A comparison of density, volume per atom, formation energy and minimum direct gap across crystals that contain phosphorus

This table summarizes calculated values of density, volume per atom, formation energy and minimum direct gap for 16 crystals that contain phosphorus. Each value comes from PBE, as implemented in VASP.

```
crystal       structure  density (g/cm³)  volume per atom (Å³)  formation energy (eV/atom)  minimum direct gap (eV)
PdPBr        P2_12_12_1              5.5                21.807                       -0.18                     0.33
ZnGeP2            I-42d              4.0                20.501                       -0.22                     1.19
BeCdSi2P4           I-4              3.3                19.158                       -0.26                     1.45
GaInAsP          Pmc2_1              4.8                24.980                       -0.29                     0.32
Al7Sb4P3           Imm2              3.5                25.859                       -0.30                     0.73
Ga2InP3            Imm2              4.3                22.589                       -0.35                     1.03
Ga4As3P           I-42m              4.8                22.967                       -0.36                     0.50
AlGaBP3          C222_1              3.2                17.314                       -0.36                     1.39
Ga4AsP3           P-43m              4.3                21.524                       -0.40                     1.16
Al3Ga2As3P2         R3m              3.7                22.482                       -0.46                     1.02
Al2GaP3            Imm2              2.9                20.865                       -0.56                     1.94
Al6AsP5            P3m1              2.5                21.284                       -0.60                     1.94
NaScPBr             R3m              3.1                23.840                       -1.28                     2.22
Y3BePS4           P-43m              3.6                22.518                       -1.58                     1.73
RbPH2O4          P2_1/m              2.7                14.015                       -1.85                     5.14
CaBPF10           P-62m              2.8                12.544                       -3.00                     7.21
```

A larger minimum direct gap generally goes along with a lower density in this set. An example of an exception is provided by ZnGeP2 and Al7Sb4P3. The minimum direct gap is larger for ZnGeP2 (1.19 eV) than for Al7Sb4P3 (0.73 eV), but the density is higher for ZnGeP2, at 4.0 g/cm³ against 3.5 g/cm³. The comparison of Ga4AsP3 with Al3Ga2As3P2 gives a further case of this kind. With a minimum direct gap of 1.16 eV, Ga4AsP3 lies above Al3Ga2As3P2 at 1.02 eV, and still its density (4.3 g/cm³) is higher than that of Al3Ga2As3P2 (3.7 g/cm³). At one end of the range stands PdPBr, with a density of 5.5 g/cm³, and at the other Al6AsP5, with 2.5 g/cm³. The mean density is 3.2 g/cm³ among the 5 crystals that contain aluminium and 3.9 g/cm³ among the remaining ones.